**Crystals of space group I4/mcm: phonon-limited resistivity at 300 K and density**

This table holds calculated phonon-limited resistivity at 300 K and density for 10 crystals of space group I4/mcm. The method was r2SCAN, and the program was the unnamed code.

```
crystal  resistivity from phonons at 300 K (μΩ cm)  density (g/cm³)
Al2Cu                                          5.5              4.5
Al5Ni                                         14.1              3.5
Al5Pd                                         16.6              4.0
Al5Pt                                         19.5              5.4
Hf2Si                                         23.3             11.5
Al5Co                                         39.5              3.5
TaSb2                                         40.4             10.6
VSb2                                          55.1              8.1
Al5Ir                                         56.5              5.5
Ir3Ge                                         87.2             18.9
```

The phonon-limited resistivity at 300 K is highest for Ir3Ge and lowest for Al2Cu. The two values are 87.2 μΩ cm and 5.5 μΩ cm. A higher density usually goes with a higher phonon-limited resistivity at 300 K in this table. The trend fails for Hf2Si against Al5Ir. Density: 11.5 g/cm³ and 5.5 g/cm³. Phonon-limited resistivity at 300 K: 23.3 μΩ cm and 56.5 μΩ cm. The phonon-limited resistivity at 300 K of Hf2Si is lower despite the higher density. Al2Cu and Al5Co are another exception. Al2Cu has the higher density, 4.5 g/cm³ against 3.5 g/cm³. Yet its phonon-limited resistivity at 300 K is lower, 5.5 μΩ cm against 39.5 μΩ cm. Al5Ni 14.1 μΩ cm, Al5Pd 16.6 μΩ cm, Al5Pt 19.5 μΩ cm. Here one element moves down its group, and the phonon-limited resistivity at 300 K rises each time. The 6 crystals that contain aluminium have a mean phonon-limited resistivity at 300 K of 25.3 μΩ cm. The rest average 51.5 μΩ cm.